## Lattice parameter a, density and effective electron mass of crystals of space group I4/mcm

For 7 crystals of space group I4/mcm, the lattice parameter a, density and effective electron mass given below were calculated with LAK using VASP 6.6.1. The mean atomic mass follows directly from the composition and is not a result of the calculations.

| crystal | a (Å) | density (g/cm³) | mean atomic mass (u) | electron mass (mₑ) |
|---|---|---|---|---|
| CaPbO3 | 5.8169 | 6.8 | 59.1 | 0.18 |
| SrPbO3 | 5.9138 | 7.5 | 68.6 | 0.23 |
| KHBr2 | 7.3294 | 3.1 | 50.0 | 0.35 |
| KHCl2 | 6.8577 | 2.0 | 27.8 | 0.43 |
| SrBe2N2 | 5.6122 | 3.7 | 26.7 | 0.43 |
| CaBe2N2 | 5.5428 | 2.7 | 17.2 | 0.54 |
| KHF2 | 5.5517 | 2.5 | 19.5 | 0.56 |

Density and effective electron mass tend to move in opposite directions, a higher density mostly going with a smaller effective electron mass. Although the density of CaBe2N2 is higher than that of KHCl2 (2.7 g/cm³ against 2.0 g/cm³), its effective electron mass is larger (0.54 mₑ against 0.43 mₑ). Crystals that contain potassium, 3 in number, average a density of 2.5 g/cm³, the others 5.2 g/cm³.